The table below lists the maximum gap near the Fermi level and maximum atomic spin moment of 16 point defects in crystals that contain sulfur, all calculated with LAK in VASP. These calculations start from structures relaxed with PBEsol, not with the method used for the properties themselves.

\begin{tabular}{lrrrr}
\hline
crystal & crystal structure & defect & max. gap near the Fermi level (eV) & max. spin moment of an atom (μB) \\
\hline
Sr2SnS4 & Ama2 & 12.5\% Cl & 1.03 & 0.35 \\
Zn5TeS4 & I-4m2 & 25\% I & 0.24 & 0.26 \\
MoS2 & – & 12.5\% Sb, sheet & 1.23 & 0.15 \\
Mn2SeS & R-3m & Se vacancy, cell of 27 atoms & 1.57 & 4.28 \\
BiSbTe2S & – & 12.5\% P, sheet & 1.03 & 0.10 \\
Sb2S2IBr & – & 25\% Se, sheet & 1.86 & 0.21 \\
Cr2CdS4 & spinel & 25\% Co & 1.23 & 3.00 \\
Ge2SeS & – & 25\% Al, sheet & 0.40 & 0.24 \\
CrAuS2 & R-3m & Cr-on-Au antisite, cell of 32 atoms & 0.48 & 4.13 \\
MnS & R-3m & Se-doped, cell of 28 atoms & 1.72 & 4.31 \\
Cu2ZnSnS4 & I-4 & Co-doped, cell of 32 atoms & 0.70 & 2.09 \\
ZnGa2S4 & I-4 & Zn vacancy, cell of 34 atoms & 3.10 & 0.25 \\
MgS & P6\_3mc & Mg vacancy (site 2 of 4), cell of 47 atoms & 3.92 & 0.32 \\
CrAgS2 & R3m & S-on-Ag antisite, −2\% biaxial strain in the (0001) plane, cell of 28 atoms & 1.40 & 2.96 \\
ZnS & P4\_2/mnm & H interstitial, cell of 33 atoms & 1.38 & 0.26 \\
Au3PS3 & R3c & P vacancy, cell of 27 atoms & 1.04 & 0.38 \\
\hline
\end{tabular}

The maximum atomic spin moment does not follow the maximum gap near the Fermi level in any recognisable way here.